### Volume per atom, effective hole mass, effective electron mass and density for a set of crystals of three elements

This table contains calculated values of volume per atom, effective hole mass, effective electron mass and density for 14 crystals of three elements. All calculations were done in VASP using PBE+D3(BJ).

```
crystal   structure  volume per atom (Å³)  hole mass (mₑ)  electron mass (mₑ)  density (g/cm³)
WMo3O8        P-6m2                  11.5            0.56               0.651              7.2
CdSn5O6          Cm                  17.4            1.07               0.437              6.4
MoSeS          P3m1                  18.4            0.83               0.636              6.2
WMo3S8         Cmcm                  17.3            0.70               0.666              5.8
MgSn5O6          Pm                  17.5            1.00               0.388              5.7
SnPbI6           R3                  40.9            0.94               0.875              5.5
In4Se3S       P-3m1                  28.7            0.14               0.085              5.3
Ga4TeSe3       P3m1                  25.7            0.14               0.082              5.2
ZnB2I8        P-3m1                  38.2            1.21               0.614              4.4
Ga5InS6          Cm                  22.2            0.38               0.186              4.1
AlGaS3          R3c                  17.5            0.62               0.188              3.7
Rb2CdCl4     I4/mmm                  31.5            0.77               0.492              3.2
AlB2N3     P6_3/mmc                  11.2            2.29               0.729              2.2
AlB7P8         Imm2                  16.3            0.44               0.362              2.2
```

Averaged over the 3 crystals that contain boron, the effective hole mass is 1.31 mₑ, compared with 0.65 mₑ for the remaining crystals. There is a tendency for the effective electron mass to be larger in crystals whose effective hole mass is larger. One exception is CdSn5O6. Its effective hole mass is larger than that of WMo3S8 (1.07 mₑ against 0.70 mₑ), but its effective electron mass, 0.437 mₑ, is smaller than that of WMo3S8, 0.666 mₑ.